Point defects in crystals that contain molybdenum and their calculated density of states near the Fermi level and change in volume per atom

The following table reports the density of states near the Fermi level and change in volume per atom of 11 point defects in crystals that contain molybdenum. All values were computed at the PBE level with VASP 6.6.1.

| crystal | crystal structure | defect | DOS within 0.4 eV of the Fermi level (states/eV per atom) | change in volume (%) |
|---|---|---|---|---|
| W3Mo2Si6Ge4 | I4mm | 25% As | 0.263 | 0.66 |
| MoP | WC type | S-doped, cell of 36 atoms | 0.394 | 0.01 |
| TiMo3N4 | P-6m2 | 6.25% S | 0.403 | 3.01 |
| MoO2 | P4_2/mnm | In-doped, cell of 24 atoms | 0.431 | 1.47 |
| GaMo3 | Pm-3n | 12.5% Zn | 0.459 | 0.01 |
| Zr4MoC5 | R-3m | 20% Se | 0.459 | 12.36 |
| WMo7N8 | P2/m | 6.25% O | 0.474 | 0.42 |
| TiMo3CN3 | P3m1 | 25% F | 0.480 | 4.66 |
| Al7Pt3WMo | P312 | 11.1% Ga | 0.492 | 0.69 |
| TiNb3Mo2C3 | P3m1 | V-doped, cell of 36 atoms | 0.516 | -0.54 |
| W3Mo5 | Pmmm | 16.7% Nb | 0.540 | 0.50 |

Of all entries, Zr4MoC5 with 20% Se shows the largest change in volume per atom, 12.36 %, and V-doped TiNb3Mo2C3 the smallest, -0.54 %. In the present data, the density of states near the Fermi level gives no reliable indication of the change in volume per atom. Separating the 3 crystals that contain carbon from the others gives mean values of the change in volume per atom of 5.49 % and 0.85 %, respectively.